Table of maximum atomic spin moment, outward shift of the neighbours, maximum gap near the Fermi level and maximum shift of a host atom for point defects in crystals that contain aluminium

Using Quantum ESPRESSO 7.5 with PBEsol, we computed maximum atomic spin moment, outward shift of the neighbours, maximum gap near the Fermi level and maximum shift of a host atom for 6 point defects in crystals that contain aluminium. The values follow.

\begin{tabular}{lrrrrrr}
\hline
crystal & crystal structure & defect & max. spin moment of an atom (μB) & mean outward shift of neighbours (Å) & max. gap near the Fermi level (eV) & max. shift of a host atom (Å) \\
\hline
Al2AsP & R3m & As vacancy, +4.5\% biaxial strain in the (0001) plane, cell of 27 atoms & 0.06 & -0.155 & 1.151 & 0.470 \\
Al2BN3 & – & N vacancy, sheet, cell of 23 atoms & 0.07 & 0.175 & 2.792 & 0.175 \\
AlB3N4 & Amm2 & N vacancy (next to 4 B), cell of 47 atoms & 0.10 & 0.186 & 1.951 & 0.234 \\
ScAlCdO4 & R3m & Cd-on-Sc antisite, cell of 28 atoms & 0.12 & 0.118 & 1.814 & 0.163 \\
Al2GaInN4 & P-42m & Ga vacancy, cell of 31 atoms & 0.42 & 0.272 & 1.303 & 0.284 \\
La2AlFeO6 & R-3 & Fe vacancy, cell of 39 atoms & 1.59 & 0.117 & 0.690 & 0.253 \\
\hline
\end{tabular}

The N vacancy in Al2BN3 shows the largest maximum gap near the Fermi level here (2.792 eV), while the Fe vacancy in La2AlFeO6 shows the smallest (0.690 eV). Where the maximum shift of a host atom is larger, the maximum gap near the Fermi level is usually smaller. One case against the tendency is the As vacancy in Al2AsP versus the Fe vacancy in La2AlFeO6: maximum shift of a host atom 0.470 Å against 0.253 Å, but maximum gap near the Fermi level 1.151 eV against 0.690 eV, so the maximum gap near the Fermi level of the As vacancy in Al2AsP is larger. Averaged over the 3 crystals that contain nitrogen, the maximum gap near the Fermi level is 2.015 eV. For the rest it is 1.218 eV.